The table below lists the density of states near the Fermi level, Fermi velocity and degree of spin polarisation near the Fermi level of 13 crystals that contain iron, as calculated with WC in FLEUR. The structures on which these results rest had been relaxed with PBE beforehand. The column of mean atomic masses is derived from the formulas and not from the calculations.

```
crystal    structure  DOS within 0.2 eV of the Fermi level (states/eV per atom)  mean Fermi velocity (×10⁵ m/s)  degree of spin polarisation (%)  mean atomic mass (u)
FePt       CsCl type                                                      1.398                            3.12                            79.75                125.46
FeNiPdPt        Pmmm                                                      0.863                            3.23                            53.96                104.01
FeCoNiPt        Pmmm                                                      0.716                            3.44                            50.60                 92.14
FeAg            R-3m                                                      0.926                            3.81                            67.94                 81.86
Fe3Pd     Cu3Au type                                                      1.156                            3.04                            71.95                 68.49
AlFe2Mo      Heusler                                                      0.908                            1.80                            83.97                 58.66
FeNi3         I4/mmm                                                      1.020                            2.35                            67.93                 57.98
FeCo       CsCl type                                                      0.729                            3.43                            60.11                 57.39
FeNi            R-3m                                                      0.917                            3.42                            57.17                 57.27
FeNi            C2/m                                                      0.876                            3.01                            60.59                 57.27
FeNi       CsCl type                                                      1.619                            2.65                            78.58                 57.27
Fe2Ni         I4/mmm                                                      0.820                            3.55                            30.91                 56.79
MgFeO2          R-3m                                                      0.437                            1.96                           100.00                 28.04
```

In most cases, the crystals whose Fermi velocity is higher are those whose degree of spin polarisation near the Fermi level is lower. One exception is FeAg. Its Fermi velocity of 3.81 ×10⁵ m/s exceeds the 3.23 ×10⁵ m/s of FeNiPdPt, while its degree of spin polarisation near the Fermi level, at 67.94 %, is higher than that of FeNiPdPt, at 53.96 %. Consider, too, FePt and FeNi3. Here FePt has the higher Fermi velocity, 3.12 ×10⁵ m/s against 2.35 ×10⁵ m/s, while its degree of spin polarisation near the Fermi level of 79.75 % is higher than that of FeNi3 (67.93 %).